Computed Fermi velocity and mean nearest-neighbour distance for crystals that contain iridium

We calculated the Fermi velocity and mean nearest-neighbour distance of 11 crystals that contain iridium with TPSS as implemented in VASP 6.6.1, and the table that follows reports the values obtained.

| crystal | mean Fermi velocity (×10⁵ m/s) | mean nearest-neighbour distance (Å) |
|---|---|---|
| RbIrS2 (R-3m) | 2.397 | 2.5920 |
| CoNiIrW (Pmmm) | 2.530 | 2.5791 |
| TiCoNiIr (Pmmm) | 3.225 | 2.6003 |
| TaCoNiIr (Pmmm) | 3.237 | 2.6203 |
| NbCoNiIr (Pmmm) | 3.300 | 2.6270 |
| ZrTiIrMo (F-43m) | 3.598 | 2.7730 |
| CuIr (Cmmm) | 4.205 | 2.5789 |
| IrRu (CsCl type) | 4.224 | 2.6673 |
| YIr (CsCl type) | 4.667 | 2.9548 |
| TiIr3 (Cu3Au type) | 4.726 | 2.7274 |
| InIrBi (half-Heusler) | 6.884 | 2.8340 |

As a rule, though not without exceptions, the crystals with a larger mean nearest-neighbour distance are also those with a higher Fermi velocity. An exception to the trend appears when TiCoNiIr is compared with CuIr. The mean nearest-neighbour distance of TiCoNiIr, 2.6003 Å, is larger than that of CuIr, 2.5789 Å, and still its Fermi velocity is lower, 3.225 ×10⁵ m/s against 4.205 ×10⁵ m/s. In the results for ZrTiIrMo and IrRu, the expected ordering is broken once more, as the Fermi velocity of ZrTiIrMo, 3.598 ×10⁵ m/s, is lower than the 4.224 ×10⁵ m/s of IrRu, even though ZrTiIrMo has the larger mean nearest-neighbour distance, with 2.7730 Å compared with 2.6673 Å. The mean nearest-neighbour distance spans a range from 2.5789 Å for CuIr up to 2.9548 Å for YIr. Although the mean nearest-neighbour distance is almost identical for RbIrS2 (2.5920 Å) and CuIr (2.5789 Å), their Fermi velocity differs markedly, at 2.397 ×10⁵ m/s against 4.205 ×10⁵ m/s.